The table below lists the density and volume per atom of 10 elemental crystals, all calculated with revPBE+D4 in the unnamed plane-wave code.

| crystal | structure | density (g/cm³) | volume per atom (Å³) |
|---|---|---|---|
| Mg | hcp | 1.7 | 23.2 |
| Si | diamond | 2.4 | 19.6 |
| Al | fcc | 2.9 | 15.7 |
| Si | P6/mmm | 3.3 | 14.2 |
| Ge | diamond | 5.3 | 22.9 |
| As | Pm-3m | 6.6 | 19.0 |
| Ge | I4_1/amd | 6.6 | 18.3 |
| Pd | fcc | 11.9 | 14.9 |
| Ru | hcp | 12.4 | 13.5 |
| Os | hcp | 22.6 | 14.0 |

In most cases, a crystal with a higher density has a smaller volume per atom. As and Si (P6/mmm) run against this tendency: the density of As is higher (6.6 g/cm³ against 3.3 g/cm³), yet its volume per atom is larger (19.0 Å³ against 14.2 Å³). In the comparison of As and Si (P6/mmm), the larger volume per atom belongs to As, yet so does the higher density. Its atoms are heavier on average (74.92 u against 28.09 u), and that accounts for the difference.